Here we give the formation energy, minimum optical phonon frequency, volume per atom and maximum zone-centre phonon frequency without LO shift for 10 crystals of three elements. These are calculated values, obtained with MACE-MPA-0 in MACE.

```
crystal   structure  formation energy (eV/atom)  min. optical phonon at Γ (cm⁻¹)  volume per atom (Å³)  max. phonon at Γ, no LO shift (cm⁻¹)
LaBO3        P2_1/m                       −3.27                           −34.02                13.268                               1229.71
ErNbO4        I-4m2                       −3.22                          −136.15                15.012                                643.03
ZnSnO3           Cm                       −1.54                            66.29                13.108                                648.97
Li7InO4        C2/m                       −1.48                          −204.19                13.047                                808.15
Pb4SeS3       Pm-3m                       −0.55                           −35.47                28.055                                100.31
MnFeB2       Pmc2_1                       −0.46                           155.94                 7.861                                658.01
Zn2BeSe3       Immm                       −0.35                          −285.19                17.666                                245.33
InAuO        P4_222                       −0.32                           −51.36                21.267                                517.62
Co3Bi2P2       C2/m                       −0.08                            63.71                16.878                                339.00
ScGa3B3         R3m                        0.23                           −82.61                16.198                                922.58
```

Where the volume per atom is larger, the maximum zone-centre phonon frequency without LO shift is usually lower. LaBO3 goes against the trend when set beside MnFeB2. Its volume per atom is larger, 13.268 Å³ against 7.861 Å³, while its maximum zone-centre phonon frequency without LO shift is higher, 1229.71 cm⁻¹ against 658.01 cm⁻¹. In the phonon table, any negative frequency should be taken as an imaginary one. A structure with imaginary frequencies is not stable in the form that was computed.